**Calculated elastic constant C33 and mean nearest-neighbour distance of crystals of three elements**

Below are 7 crystals of three elements. The elastic constant C33 and mean nearest-neighbour distance shown for them are r2SCAN results from the unnamed code.

| crystal | C33 (GPa) | mean nearest-neighbour distance (Å) |
|---|---|---|
| Al2BiAs (P-4m2) | 89.42 | 2.56 |
| SrCeO3 (P3m1) | 126.83 | 2.29 |
| Mg2Ni3B (R-3m) | 285.26 | 2.31 |
| GePbC2 (P3m1) | 333.70 | 2.05 |
| MgTiN2 (P3m1) | 423.12 | 2.02 |
| WMoC (I4_1md) | 524.87 | 2.08 |
| WMoO6 (P4/mmm) | 631.05 | 1.90 |

- Put the mean nearest-neighbour distance next to the elastic constant C33. Where the mean nearest-neighbour distance is larger, the elastic constant C33 is mostly lower.
- Mg2Ni3B and SrCeO3 break the pattern. The mean nearest-neighbour distance of Mg2Ni3B is larger: 2.31 Å against 2.29 Å. But its elastic constant C33 is higher: 285.26 GPa against 126.83 GPa.
- In the table, Al2BiAs has the largest mean nearest-neighbour distance. That value is 2.56 Å. At the other end sits WMoO6, with 1.90 Å.